The table below lists the elastic constant C11, Debye temperature, volume per atom and elastic constant C44 of 10 crystals of two elements, all calculated with MACE-MPA-0 in MACE.

```
crystal             C11 (GPa)  elastic Debye temperature (K)  volume per atom (Å³)  C44 (GPa)
In3Au2 (P-3m1)          64.56                             97                23.985        6.7
SrSn3 (Cu3Au type)      53.34                            186                28.988       23.8
CdS (wurtzite)          70.68                            203                26.317       12.8
NbTe4 (P4/mcc)          91.95                            208                29.457       23.2
SrGa2 (P6/mmm)         100.45                            284                26.090       28.1
NdS (rock salt)        198.67                            286                23.809       19.7
AlP (Pa-3)             137.46                            502                19.312       41.0
NbO (Pm-3m)            457.37                            526                12.785       67.8
Ge3N4 (I-43d)          253.17                            590                11.783      126.0
GeC (zinc blende)      281.28                            642                12.360      152.4
```

For volume per atom, the extremes are NbTe4 (29.457 Å³), with the largest value, and Ge3N4 (11.783 Å³), with the smallest value. A larger volume per atom mostly comes with a lower Debye temperature in this table, though not in every case. Exceptions exist. For NbTe4, the volume per atom is 29.457 Å³ and the Debye temperature 208 K, for In3Au2 they are 23.985 Å³ and 97 K, so the volume per atom of NbTe4 is larger while its Debye temperature is higher.